Calculated band gaps of crystals that contain arsenic

Calculations with DD-r2SCANH in VASP 6.6.1 gave the band gaps of 9 crystals that contain arsenic. The table shows the results. The geometries come from an earlier relaxation with PBEsol. The mean atomic mass is set by the formula of each crystal. The calculations do not affect it. The calculations say nothing about whether these crystals can be made. Some of them exist only on paper.

```
crystal         structure  band gap (eV)  mean atomic mass (u)
Li2Mg2BiAs          P-4m2            1.3                  57.7
Li4Mg4Bi3As         P-43m            1.4                  68.9
Al2BAs3              Imm2            1.5                  48.3
Li4Mg4BiAs3         P-43m            1.5                  46.6
Ga8AsN7              P3m1            1.7                  45.7
RbMg4As2P          P4/mmm            2.2                  45.4
CsMg4As2P          P4/mmm            2.2                  51.4
LiMgAs       half-Heusler            2.3                  35.4
Al2AsP             Pmn2_1            2.5                  40.0
```

Of all crystals here, Al2AsP has the largest band gap, with 2.5 eV. At the other end is Li2Mg2BiAs, with 1.3 eV. There is an inverse trend between the mean atomic mass and the band gap. Crystals with a higher mean atomic mass mostly show a smaller band gap.

CsMg4As2P and Li4Mg4BiAs3 break the pattern. The mean atomic mass is 51.4 u for CsMg4As2P and 46.6 u for Li4Mg4BiAs3. The band gap is 2.2 eV for CsMg4As2P and 1.5 eV for Li4Mg4BiAs3, so that of CsMg4As2P is larger. We can split the table in two. The 3 crystals that contain phosphorus average 2.3 eV in band gap. The others average 1.6 eV.